# Point defects in crystals that contain nickel: distance to the site's neighbours and density of states near the Fermi level

All values in this table were calculated with PBEsol, using the unnamed plane-wave code. It covers the distance to the site's neighbours and density of states near the Fermi level of 19 point defects in crystals that contain nickel.

```json
[
  {"crystal": "Ni3Pt4", "crystal structure": "Cm", "defect": "16.7% Ag", "mean distance to neighbours (Å)": 2.7075, "DOS within 0.4 eV of the Fermi level (states/eV per atom)": 1.383},
  {"crystal": "MnNi", "crystal structure": "P4/mmm", "defect": "Hg-doped, cell of 36 atoms", "mean distance to neighbours (Å)": 2.7000, "DOS within 0.4 eV of the Fermi level (states/eV per atom)": 0.856},
  {"crystal": "Ni7PdSi4Ge4", "crystal structure": "Pm", "defect": "12.5% Pb", "mean distance to neighbours (Å)": 2.6516, "DOS within 0.4 eV of the Fermi level (states/eV per atom)": 0.313},
  {"crystal": "Al2Ni3", "crystal structure": "P4/mmm", "defect": "Pd-doped, cell of 40 atoms", "mean distance to neighbours (Å)": 2.6508, "DOS within 0.4 eV of the Fermi level (states/eV per atom)": 0.654},
  {"crystal": "ZrNi3", "crystal structure": "P6_3/mmc", "defect": "Al-doped, cell of 24 atoms", "mean distance to neighbours (Å)": 2.6503, "DOS within 0.4 eV of the Fermi level (states/eV per atom)": 0.484},
  {"crystal": "Ni2Pt2Si3Ge", "crystal structure": "Pm", "defect": "25% Pd", "mean distance to neighbours (Å)": 2.6324, "DOS within 0.4 eV of the Fermi level (states/eV per atom)": 0.262},
  {"crystal": "Co3Ni4Cu3", "crystal structure": "P3m1", "defect": "25% Pd", "mean distance to neighbours (Å)": 2.5807, "DOS within 0.4 eV of the Fermi level (states/eV per atom)": 0.933},
  {"crystal": "MgGa3Ni4", "crystal structure": "R-3m", "defect": "In-doped, cell of 32 atoms", "mean distance to neighbours (Å)": 2.5763, "DOS within 0.4 eV of the Fermi level (states/eV per atom)": 0.487},
  {"crystal": "Fe4Ni7Pt5", "crystal structure": "Cmm2", "defect": "10% Ir", "mean distance to neighbours (Å)": 2.5718, "DOS within 0.4 eV of the Fermi level (states/eV per atom)": 0.951},
  {"crystal": "Ni2CuAuSn4", "crystal structure": "P2/m", "defect": "Co-doped, cell of 32 atoms", "mean distance to neighbours (Å)": 2.5655, "DOS within 0.4 eV of the Fermi level (states/eV per atom)": 0.453},
  {"crystal": "Ni4W", "crystal structure": "I4/m", "defect": "16.7% Mo", "mean distance to neighbours (Å)": 2.5186, "DOS within 0.4 eV of the Fermi level (states/eV per atom)": 1.019},
  {"crystal": "Ni", "crystal structure": "fcc", "defect": "12.5% W", "mean distance to neighbours (Å)": 2.4957, "DOS within 0.4 eV of the Fermi level (states/eV per atom)": 1.267},
  {"crystal": "Co3NiSi8", "crystal structure": "Cmmm", "defect": "Au-doped, cell of 24 atoms", "mean distance to neighbours (Å)": 2.4904, "DOS within 0.4 eV of the Fermi level (states/eV per atom)": 0.204},
  {"crystal": "NiSi2", "crystal structure": "fluorite", "defect": "Ag-doped, cell of 24 atoms", "mean distance to neighbours (Å)": 2.4721, "DOS within 0.4 eV of the Fermi level (states/eV per atom)": 0.249},
  {"crystal": "Al4CoNi3", "crystal structure": "Im-3m", "defect": "Si-doped, cell of 32 atoms", "mean distance to neighbours (Å)": 2.4078, "DOS within 0.4 eV of the Fermi level (states/eV per atom)": 0.539},
  {"crystal": "Ni3Se4", "crystal structure": "C2/m", "defect": "12.5% S", "mean distance to neighbours (Å)": 2.3467, "DOS within 0.4 eV of the Fermi level (states/eV per atom)": 0.602},
  {"crystal": "HfNi2Si2", "crystal structure": "I4/mmm", "defect": "Mn-doped, cell of 25 atoms", "mean distance to neighbours (Å)": 2.2466, "DOS within 0.4 eV of the Fermi level (states/eV per atom)": 0.557},
  {"crystal": "SrNi4O8", "crystal structure": "R-3m", "defect": "25% Co", "mean distance to neighbours (Å)": 1.8747, "DOS within 0.4 eV of the Fermi level (states/eV per atom)": 0.585},
  {"crystal": "Ni3O8", "crystal structure": "R-3", "defect": "N-doped, cell of 33 atoms", "mean distance to neighbours (Å)": 1.3693, "DOS within 0.4 eV of the Fermi level (states/eV per atom)": 0.453}
]
```

The distance to the site's neighbours and the density of states near the Fermi level appeared unrelated for this set.